Density of states near the Fermi level, change in volume per atom and distance to the site's neighbours of point defects in crystals that contain silicon

Here we collect the density of states near the Fermi level, change in volume per atom and distance to the site's neighbours of 13 point defects in crystals that contain silicon. Every value was calculated with PBEsol, using VASP 6.6.1.

| crystal | crystal structure | defect | DOS within 0.4 eV of the Fermi level (states/eV per atom) | change in volume (%) | mean distance to neighbours (Å) |
|---|---|---|---|---|---|
| NbSiC2 | R3m | 14.3% Al | 0.38 | 1.039 | 2.05 |
| Co2NiRuSi8 | P4/mmm | Zn-doped, cell of 24 atoms | 0.29 | 3.064 | 2.48 |
| CoNiSi2Ge2 | R3m | Pd-doped, cell of 24 atoms | 0.30 | 3.269 | 2.49 |
| SrAl2Si2 | P-3m1 | Zn-doped, cell of 30 atoms | 0.19 | -0.101 | 2.54 |
| NiPtSi2 | P4mm | 12.5% Au | 0.30 | 0.839 | 2.54 |
| Si6SnC | R3m | Bi-doped, cell of 32 atoms | 0.19 | 0.724 | 2.55 |
| SiGe2Sn3 | P3m1 | 25% P | 0.19 | -0.219 | 2.59 |
| CoNi3Si4 | Pmn2_1 | 16.7% Ag | 0.28 | 4.620 | 2.61 |
| WSi2 | I4/mmm | 25% Ga | 0.29 | 2.914 | 2.65 |
| HfTi3Be4Si4 | P2/m | Nb-doped, cell of 24 atoms | 0.27 | 0.356 | 2.67 |
| TiTa3Si8 | C222 | 12.5% As | 0.34 | 1.945 | 2.72 |
| Ti3PdSi4 | Pm | 12.5% Bi | 0.52 | 7.282 | 2.86 |
| CaIn2Si2 | P4mm | 25% La | 0.21 | 0.903 | 3.25 |

As a rule of thumb, the density of states near the Fermi level tends to be higher where the change in volume per atom is larger. There are exceptions. Not all crystals follow this pattern. The change in volume per atom is larger for CoNi3Si4 with 16.7% Ag (4.620 %) than for NbSiC2 with 14.3% Al (1.039 %), whereas the density of states near the Fermi level of CoNi3Si4 with 16.7% Ag (0.28 states/eV per atom) is lower than that of NbSiC2 with 14.3% Al (0.38 states/eV per atom). The mean density of states near the Fermi level is 0.38 states/eV per atom among the 3 crystals that contain titanium, compared with 0.26 states/eV per atom among the rest.